Calculated values of the maximum zone-centre phonon frequency without LO shift, volume per atom and minimum optical phonon frequency for 12 crystals of four elements are summarized below. The calculations used SevenNet-0 as implemented in SevenNet.

```
crystal     structure  max. phonon at Γ, no LO shift (cm⁻¹)  volume per atom (Å³)  min. optical phonon at Γ (cm⁻¹)
Mg2SiSnP4         I-4                                405.92                23.397                              107
Sb2POF         P4/nmm                                420.85                17.842                              -88
TaNb5As2P4       Imm2                                330.30                16.811                               44
EuFe2AsP         I4mm                                376.69                16.222                               76
Zr3SnPb2O9      P-3m1                                807.49                15.012                             -163
NbSn2SbO6      P4/mmm                                595.83                14.484                             -183
SrSn2PbO6      P4/mmm                                695.53                13.963                              -92
La2PtSnO6         R-3                                492.56                13.939                              -42
ScNbSn2O6      P4/mmm                                708.96                13.765                             -244
K2TiWO6          Amm2                                790.61                12.870                               81
CdCu2SiO4       P-3m1                                708.74                12.139                              -40
Al2InB3N6        P3m1                               1211.16                 8.967                               70
```

The largest volume per atom in the table belongs to Mg2SiSnP4 (23.397 Å³), and the smallest to Al2InB3N6 (8.967 Å³). In general, the maximum zone-centre phonon frequency without LO shift is lower where the volume per atom is larger, with some exceptions. An example that departs from the trend is Zr3SnPb2O9. Its volume per atom of 15.012 Å³ lies above the 13.939 Å³ of La2PtSnO6, yet its maximum zone-centre phonon frequency without LO shift is higher: 807.49 cm⁻¹ against 492.56 cm⁻¹. The tendency likewise fails for Mg2SiSnP4 and TaNb5As2P4. At 23.397 Å³, the volume per atom of Mg2SiSnP4 is larger than the 16.811 Å³ of TaNb5As2P4, while its maximum zone-centre phonon frequency without LO shift, at 405.92 cm⁻¹, is higher than that of TaNb5As2P4 (330.30 cm⁻¹). The 4 crystals that contain phosphorus have a mean volume per atom of 18.568 Å³, the others one of 13.142 Å³. The phonon frequencies listed here follow the usual convention, in which imaginary values are reported as negative numbers. A structure with such a frequency is not stable in this form.